**Calculated volume per atom and density of elemental crystals**

For 11 elemental crystals, the volume per atom and density were calculated with HF in VASP and are given in the table.

| crystal | structure | volume per atom (Å³) | density (g/cm³) |
|---|---|---|---|
| B | Pm-3m | 6.88 | 2.61 |
| Si | P6/mmm | 15.77 | 2.96 |
| Pd | bcc | 16.05 | 11.01 |
| Nb | bcc | 18.21 | 8.47 |
| Ta | bcc | 18.91 | 15.89 |
| Nb | fcc | 19.35 | 7.97 |
| Si | diamond | 20.68 | 2.25 |
| Ge | Pm-3m | 20.92 | 5.76 |
| Mg | hcp | 23.84 | 1.69 |
| Hf | fcc | 24.24 | 12.23 |
| Bi | bcc | 32.68 | 10.62 |

Here volume per atom and density vary without a clear connection. To get the density in g/cm³, divide the mean atomic mass (in u) by the volume per atom (in Å³) and multiply by 1.6605. The volume per atom hardly separates Si (P6/mmm) (15.77 Å³) from Pd (16.05 Å³). Their density does: 2.96 g/cm³ against 11.01 g/cm³. The largest volume per atom in the table belongs to Bi (32.68 Å³), the smallest to B (6.88 Å³).